# Calculated volume per atom, Fermi velocity and density of states near the Fermi level for crystals with the Heusler structure that contain copper

Below are 8 crystals with the Heusler structure that contain copper. For each one, the table gives volume per atom, Fermi velocity and density of states near the Fermi level. The values come from PBE calculations in GPAW 26.7.0.

```
crystal	volume per atom (Å³)	mean Fermi velocity (×10⁵ m/s)	DOS within 0.2 eV of the Fermi level (states/eV per atom)
Cu2AgSn	16.26	11.82	0.22
Al2NiCu	12.67	10.04	0.23
Al2CuAg	15.23	9.18	0.42
NiCu2Sn	14.05	7.19	0.45
Li2CuBi	17.41	6.98	0.35
Li2CuSb	16.10	6.24	0.33
Li2CuAs	13.84	5.55	0.31
Li2CuP	12.68	5.01	0.29
```

Knowing the volume per atom of a crystal here does not help to guess its density of states near the Fermi level. Now a series with one element going down a group: Li2CuP 12.68 Å³, Li2CuAs 13.84 Å³, Li2CuSb 16.10 Å³, Li2CuBi 17.41 Å³. The volume per atom rises at each step. Compare Cu2AgSn and Li2CuSb. The volume per atom is almost equal (16.26 Å³, 16.10 Å³). The density of states near the Fermi level is not (0.22 states/eV per atom, 0.33 states/eV per atom).